Table entries give the minimum direct gaps for 13 crystals that contain indium. These values come from HSE06 calculations carried out in VASP 6.6.1. The geometries used here come from an earlier relaxation with r2SCAN. The mean atomic mass requires no calculation of the crystal. It is fixed by the composition.

```
crystal              mean atomic mass (u)  minimum direct gap (eV)
GaIn3Te2Se2 (C2)                      103                    0.721
InAlSb2 (Pmn2_1)                       96                    1.093
AlGaIn2Sb3As (Amm2)                    96                    0.550
In5As4P (I-4m2)                        90                    0.532
Ga2In5As7 (R3m)                        88                    0.366
Cs2InAgCl6 (Fm-3m)                     70                    2.437
GaIn5N6 (P3m1)                         61                    0.861
Al2GaInSbP3 (P1)                       57                    1.466
YGaInN3 (Imm2)                         53                    1.793
Al3InP4 (I-42m)                        40                    2.405
Al3GaIn2N6 (P3m1)                      39                    1.897
Sc2AlInN4 (P3m1)                       36                    2.771
Sc5InN6 (C2/m)                         35                    1.581
```

In general, the mean atomic mass falls as the minimum direct gap rises, though not in every case. The tendency does not hold for Cs2InAgCl6 and Sc5InN6: Cs2InAgCl6 has the larger minimum direct gap, 2.437 eV against 1.581 eV, but a higher mean atomic mass, 70 u against 35 u. The 3 crystals that contain arsenic have a mean minimum direct gap of 0.483 eV. For the others, the mean is 1.702 eV.